## Crystals that contain sulfur: formation energy and volume per atom

For 7 crystals that contain sulfur, the formation energy and volume per atom were calculated with r2SCAN+D3(BJ)-ATM, using the unnamed code. The results are given in the following table.

| crystal | formation energy (eV/atom) | volume per atom (Å³) |
|---|---|---|
| H6C8S (P2_1) | -0.062 | 10.4 |
| Ti3ReSe3S5 (P3m1) | -1.074 | 20.1 |
| Zr3SnS8 (Imm2) | -1.299 | 22.8 |
| Zn3Hg3Se2S4 (P1) | -0.589 | 23.3 |
| Ag8S3O (F-43m) | -0.051 | 23.7 |
| Ga5In3Te2Se2S4 (P3m1) | -0.598 | 26.3 |
| Bi3Te2S (P-3m1) | -0.246 | 32.5 |

Of the crystals in the table, Ag8S3O had the highest formation energy, at -0.051 eV/atom, and Zr3SnS8 the lowest, at -1.299 eV/atom. Within this set of crystals, the volume per atom and the formation energy showed no clear connection.